For 8 point defects in crystals that contain germanium I computed the maximum atomic spin moment, distance to the site's neighbours and gap between filled and empty levels with PBEsol in VASP, and the results are collected in the table below.

```
crystal     crystal structure                      defect  max. spin moment of an atom (μB)  mean distance to neighbours (Å)  gap between filled and empty levels (eV)
Si3Ge3N8                 R-3m   B-doped, cell of 28 atoms                              0.22                             1.92                                     0.000
Si2GeO6                    C2   V-doped, cell of 36 atoms                              0.90                             1.78                                     0.090
Zr3GeO8                 I-42m   P-doped, cell of 24 atoms                              0.29                             2.52                                     0.258
SiGeO4                   Pmmm                    16.7% Fe                              1.56                             1.85                                     0.465
Si3Ge2SnN8                 Pm                     4.17% C                              0.36                             1.83                                     0.819
Li4GeO4                  Cmcm  Al-doped, cell of 36 atoms                              0.19                             1.77                                     0.000
Zr3Ge3N8                   C2  Ga-doped, cell of 28 atoms                              0.12                             2.01                                     0.000
GeO2                   P3_221                    11.1% Bi                              0.19                             2.11                                     0.080
```

Splitting the table, the 4 crystals that contain silicon come to a mean gap between filled and empty levels of 0.343 eV, and the others to 0.085 eV. There is a general tendency for the maximum atomic spin moment to be larger where the gap between filled and empty levels is larger, with some exceptions. This does not hold for GeO2 with 11.1% Bi and B-doped Si3Ge3N8: the gap between filled and empty levels of GeO2 with 11.1% Bi is larger (0.080 eV compared with 0.000 eV), but its maximum atomic spin moment is smaller, 0.19 μB against 0.22 μB.